Calculated surface energy and mean nearest-neighbour distance for films that contain vanadium

Listed are 8 films that contain vanadium with their surface energy and mean nearest-neighbour distance, all calculated with PET-OMAD-S as implemented in UPET 0.3.1.

\begin{tabular}{lrrrr}
\hline
crystal & crystal structure & film & surface energy (J/m²) & mean nearest-neighbour distance (Å) \\
\hline
VW2(001) & Fmmm & 13.0 Å & 3.3 & 2.58 \\
VW3Si6Ge2(100) & C2/m & 11.8 Å & 2.2 & 2.55 \\
TiVSi3Ge(100) & C2 & 4.2 Å & 1.7 & 2.50 \\
TiVSi4(010) & Amm2 & 7.0 Å & 2.0 & 2.45 \\
TaV2MoC4(010) & C2/m & 6.0 Å & 3.0 & 2.00 \\
V2CN(110) & P4/mmm & 4.1 Å & 1.2 & 1.96 \\
VTlC2(11-20) & R3m & 5.2 Å & 1.4 & 1.92 \\
VO2(100) & P4\_2/mnm & 11.4 Å & 0.7 & 1.84 \\
\hline
\end{tabular}

In general, the surface energy is higher where the mean nearest-neighbour distance is larger. Compare TiVSi3Ge(100) with TaV2MoC4(010): the mean nearest-neighbour distance is 2.50 Å against 2.00 Å, while the surface energy is 1.7 J/m² against 3.0 J/m², so the surface energy of TiVSi3Ge(100) is lower despite its larger mean nearest-neighbour distance. Among these crystals, the highest surface energy belongs to VW2(001) and the lowest surface energy to VO2(100).